We calculated the band gap, mean nearest-neighbour distance and lattice parameter b of 7 crystals of space group Amm2 that contain arsenic with PBEsol, using CP2K, and collect the results here.

```
crystal,band gap (eV),mean nearest-neighbour distance (Å),b (Å)
Al10GaInAs12,1.28,2.48,8.150
K4Ag2BiAs,1.01,3.04,10.318
Al2GaInAs3P,0.31,2.47,8.170
Al2GaInSbAs3,0.31,2.52,8.421
Al2In4B2Sb3As5,0.00,2.39,8.266
Al2GaInAs3N,0.00,2.26,7.997
Al2B2AsN3,0.00,1.64,7.248
```

Of all the crystals listed, K4Ag2BiAs has the largest lattice parameter b (10.318 Å) and Al2B2AsN3 the smallest (7.248 Å). If you sort the crystals by lattice parameter b, the mean nearest-neighbour distance mostly increases along with it, though a few crystals break the pattern. Compare Al2In4B2Sb3As5 and Al10GaInAs12. The lattice parameter b is larger for Al2In4B2Sb3As5 (8.266 Å against 8.150 Å), but the mean nearest-neighbour distance of Al2In4B2Sb3As5 is smaller (2.39 Å against 2.48 Å), contrary to the trend.